For 9 crystals of space group C222, the density and mean nearest-neighbour distance given in the table were obtained from LDA calculations performed with VASP.

| crystal | density (g/cm³) | mean nearest-neighbour distance (Å) |
|---|---|---|
| NbSi4Ge6Sn | 4.636 | 2.4234 |
| Li2AgAu5 | 14.803 | 2.7593 |
| Nb8CN5 | 8.430 | 2.1392 |
| ZrSi2O6 | 2.656 | 1.6507 |
| Nb8C3N3 | 8.218 | 2.1418 |
| HfSi2O6 | 3.661 | 1.6477 |
| In2Ag5Au | 11.676 | 2.8735 |
| Hf2TiSi6 | 7.072 | 2.5928 |
| TiSi2O6 | 2.387 | 1.6339 |

The density ranges from 2.387 g/cm³ for TiSi2O6 to 14.803 g/cm³ for Li2AgAu5. In general, a larger mean nearest-neighbour distance goes along with a higher density in this set. Not all pairs follow the trend. For NbSi4Ge6Sn, the mean nearest-neighbour distance is larger than for Nb8CN5 (2.4234 Å against 2.1392 Å), while the density of NbSi4Ge6Sn (4.636 g/cm³) is lower than that of Nb8CN5 (8.430 g/cm³). A mean density of 4.082 g/cm³ is found for the 5 crystals that contain silicon, against 10.782 g/cm³ for the remaining crystals.